Computed distance to the site's neighbours, density of states near the Fermi level and change in volume per atom of point defects in crystals that contain titanium

Below are 15 point defects in crystals that contain titanium. Their distance to the site's neighbours, density of states near the Fermi level and change in volume per atom come from PBE calculations carried out in the unnamed code.

```
crystal      crystal structure                                                               defect  mean distance to neighbours (Å)  DOS within 0.4 eV of the Fermi level (states/eV per atom)  change in volume (%)
YZr2Ti                    P3m1                                                             4.17% Lu                           3.1779                                                      1.314                 0.415
TiPt                      Pmma                                           Ag-doped, cell of 32 atoms                           2.8546                                                      1.030                 0.508
TiNi                    P2_1/m                    8.33% Ag, −1.5% biaxial strain in the (010) plane                           2.7105                                                      0.976                 1.775
Ti3Pd5                  P4/mmm                                           Au-doped, cell of 32 atoms                           2.7965                                                      0.794                 0.507
Ti2TaVSi4                 Pmm2                                           Pb-doped, cell of 32 atoms                           2.9647                                                      0.608                 3.892
Ti2SeS                    Imm2                                           Pb-doped, cell of 32 atoms                           2.7867                                                      0.501                 4.522
TiSi                      Pnma                                           Sb-doped, cell of 32 atoms                           2.7111                                                      0.445                 2.254
Ti6NbN7                   R-3m                                                              14.3% C                           2.1528                                                      0.422                 0.909
ZrTi3N4                   Cmmm                                           Mo-doped, cell of 32 atoms                           2.2104                                                      0.414                -1.230
Ti3MoSi8                  Imm2                                           Hf-doped, cell of 60 atoms                           2.7285                                                      0.412                 0.822
Zr2Ti3N5                  R-3m                                                              6.67% O                           2.2831                                                      0.402                 0.513
TiSi2                     Fddd  Sn-doped, +2.4% biaxial strain in the (001) plane, cell of 36 atoms                           2.8101                                                      0.375                 0.769
Ti3Ta3Si2C4               P3m1                                            V-doped, cell of 48 atoms                           2.1884                                                      0.372                -0.758
HfTiSi2Ge2                F222                                           Zr-doped, cell of 36 atoms                           2.8620                                                      0.356                 1.135
TiTa2NbC4                  R3m                                           Hf-doped, cell of 32 atoms                           2.2587                                                      0.324                 1.331
```

The largest change in volume per atom belongs to Pb-doped Ti2SeS, at 4.522 %. The smallest belongs to Mo-doped ZrTi3N4, at -1.230 %. In this table, the change in volume per atom and the distance to the site's neighbours show no clear relation. A mean change in volume per atom of -0.101 % holds for the 3 crystals that contain zirconium, against 1.472 % for the rest.